## Table: band gaps of crystals that contain nitrogen

The table lists band gaps for 9 crystals that contain nitrogen, calculated with PBEsol in FLEUR MaX-R8.1. Unlike the other columns, the mean atomic mass needs no calculation: the formula fixes it.

```json
[
  {"crystal": "Hf4In2CN (P-3m1)", "band gap (eV)": 0.00, "mean atomic mass (u)": 121.2},
  {"crystal": "HfTa2CN2 (P3m1)", "band gap (eV)": 0.00, "mean atomic mass (u)": 96.7},
  {"crystal": "TaNbN (P3m1)", "band gap (eV)": 0.00, "mean atomic mass (u)": 96.0},
  {"crystal": "ZrW5N6 (C2/m)", "band gap (eV)": 0.00, "mean atomic mass (u)": 91.2},
  {"crystal": "Sc4InN5 (I4/m)", "band gap (eV)": 0.91, "mean atomic mass (u)": 36.5},
  {"crystal": "Sc5GaN6 (P2/m)", "band gap (eV)": 0.21, "mean atomic mass (u)": 31.5},
  {"crystal": "Si3Ge3N8 (R-3m)", "band gap (eV)": 2.57, "mean atomic mass (u)": 29.6},
  {"crystal": "Al7InN8 (P3m1)", "band gap (eV)": 1.45, "mean atomic mass (u)": 26.0},
  {"crystal": "AlBN2 (R-3m)", "band gap (eV)": 2.65, "mean atomic mass (u)": 16.5}
]
```

Crystals with a higher mean atomic mass mostly have a smaller band gap. The comparison between Sc4InN5 and Sc5GaN6 breaks the pattern. The mean atomic mass is 36.5 u for Sc4InN5 and 31.5 u for Sc5GaN6, but the band gap of Sc4InN5, 0.91 eV, is larger than the 0.21 eV found for Sc5GaN6.